Calculated transverse speed of sound and longitudinal speed of sound for crystals of four elements

We calculated the transverse speed of sound and longitudinal speed of sound of 20 crystals of four elements with SevenNet-l3i5+D3(BJ) in SevenNet, and the table collects the results.

| crystal | structure | transverse speed of sound (km/s) | longitudinal speed of sound (km/s) |
|---|---|---|---|
| Mg4Si3GeN8 | P1 | 5.270 | 9.3 |
| Si2GeSnO8 | Cmm2 | 4.996 | 8.7 |
| Mg4SiGe3N8 | P1 | 4.574 | 8.2 |
| LaLuAl2O6 | P4/mmm | 3.936 | 6.9 |
| Y4Hf3TiO14 | R-3m | 3.681 | 6.7 |
| GdYSc2O6 | Pmn2_1 | 3.622 | 6.8 |
| HfZn2GeO6 | R3 | 3.376 | 6.5 |
| ScAlCu2O4 | P2/m | 3.365 | 6.9 |
| ScGaIn2O6 | R3 | 3.305 | 6.5 |
| Cd4SiGeO8 | P2/m | 2.786 | 5.9 |
| HfIn2SiO7 | Cm | 2.561 | 5.2 |
| Mg8TeSeS6 | Cm | 2.493 | 5.4 |
| ScZnTlO4 | R3m | 2.484 | 5.3 |
| LaTaSn2O6 | C2/m | 2.468 | 4.6 |
| CeCuGeH | P-3m1 | 2.396 | 4.7 |
| ZnGaTlO4 | R3m | 2.359 | 5.2 |
| CaLiGaAs2 | P3m1 | 2.301 | 4.3 |
| TaBi2SbO8 | P2/c | 2.163 | 4.6 |
| Zn3CdHg2Se6 | Cm | 1.466 | 3.4 |
| Hg3Sb2S2Cl8 | C2/m | 1.371 | 2.8 |

A higher transverse speed of sound tends to go with a higher longitudinal speed of sound in this table. For Y4Hf3TiO14 and ScAlCu2O4, the transverse speed of sound is 3.681 km/s and 3.365 km/s, and the longitudinal speed of sound is 6.7 km/s and 6.9 km/s. Here the crystal with the higher transverse speed of sound has the lower longitudinal speed of sound, against the tendency. A second case of this kind involves LaTaSn2O6 and ZnGaTlO4. Here LaTaSn2O6 has the higher transverse speed of sound (2.468 km/s versus 2.359 km/s), and still the longitudinal speed of sound of LaTaSn2O6, 4.6 km/s, is lower than that of ZnGaTlO4, 5.2 km/s. Of all entries, Mg4Si3GeN8 has the highest longitudinal speed of sound (9.3 km/s) and Hg3Sb2S2Cl8 has the lowest (2.8 km/s).